# Calculated surface energy and mean nearest-neighbour distance for films with (100) faces

I ran PET-OMAD-S calculations in UPET for 13 films with (100) faces and collected their surface energy and mean nearest-neighbour distance in the table below.

\begin{tabular}{lrrrr}
\hline
crystal & crystal structure & film & surface energy (J/m²) & mean nearest-neighbour distance (Å) \\
\hline
W3Mo2(100) & C2/m & 10.6 Å & 3.666 & 2.6560 \\
TaNbAsP(100) & Imm2 & 10.1 Å & 2.517 & 2.4923 \\
Nb2AsP(100) & Imm2 & 8.5 Å & 2.513 & 2.4882 \\
WSiGe(100) & I4mm & 9.9 Å & 2.431 & 2.5973 \\
TiAl2(100) & Cmmm & 7.9 Å & 1.837 & 2.7140 \\
AlCu(100) & C2/m & 10.9 Å & 1.670 & 2.4395 \\
Hf3TiNb2N6(100) & C2/m & 6.7 Å & 1.204 & 2.1516 \\
LaInO3(100) & Pnma & 8.9 Å & 0.871 & 2.1734 \\
SiGe2Pb(100) & Pmn2\_1 & 10.5 Å & 0.798 & 2.4787 \\
Ga2In3P5(100) & I-4m2 & 8.2 Å & 0.735 & 2.4333 \\
Mg4CdS5(100) & I-4m2 & 6.0 Å & 0.599 & 2.4012 \\
CuBiSeO(100) & P4/nmm & 7.7 Å & 0.525 & 2.2665 \\
LiCuBr2(100) & Pmn2\_1 & 8.0 Å & 0.139 & 2.3907 \\
\hline
\end{tabular}

I get the largest mean nearest-neighbour distance for TiAl2(100), at 2.7140 Å, and the smallest mean nearest-neighbour distance for Hf3TiNb2N6(100), at 2.1516 Å. Sorting by mean nearest-neighbour distance roughly sorts by surface energy too, since larger mean nearest-neighbour distances tend to come with higher surface energies. I note Mg4CdS5(100) against Hf3TiNb2N6(100) as an exception: the mean nearest-neighbour distance is 2.4012 Å vs. 2.1516 Å, so the mean nearest-neighbour distance of Mg4CdS5(100) is larger, while its surface energy, 0.599 J/m², is lower than the 1.204 J/m² I get for Hf3TiNb2N6(100). Likewise, TiAl2(100) does not follow the trend when set against TaNbAsP(100): with 2.7140 Å its mean nearest-neighbour distance is larger than the 2.4923 Å of TaNbAsP(100), and still its surface energy is lower (1.837 J/m² vs. 2.517 J/m²). Similar mean nearest-neighbour distance does not mean similar surface energy here: TaNbAsP(100) (2.4923 Å, 2.517 J/m²) and SiGe2Pb(100) (2.4787 Å, 0.798 J/m²).